## Densities for a set of crystals that contain titanium

For 11 crystals that contain titanium I calculated the densities with r2SCAN+D3(BJ), running the calculations in GPAW. The table lists the results. Unlike the other columns, the mean atomic mass needs no calculation beyond the formula.

```
crystal	density (g/cm³)	mean atomic mass (u)
Zr2TiVS8 (P-3m1)	3.6	45
TiMoS4 (Cm)	4.1	45
TiMoS4 (R3m)	4.1	45
ZrTiSeS3 (P3m1)	4.0	52
TiTaSnS6 (R3)	4.7	60
TiSe3 (P2_1/m)	5.5	71
HfTiSe2S2 (P3m1)	5.6	75
HfTiTeSe2S (P3m1)	6.2	91
TiTe2 (P6_3/mmc)	6.1	101
Hf3TiSe8 (C2/m)	6.9	101
HfTiTe2Se2 (P3m1)	6.8	107
```

On the whole, a higher density goes with a higher mean atomic mass in this table. Against this tendency, the mean atomic mass of TiMoS4 (Cm) (45 u) is lower than that of ZrTiSeS3 (52 u), although TiMoS4 (Cm) has a higher density (4.1 g/cm³ against 4.0 g/cm³).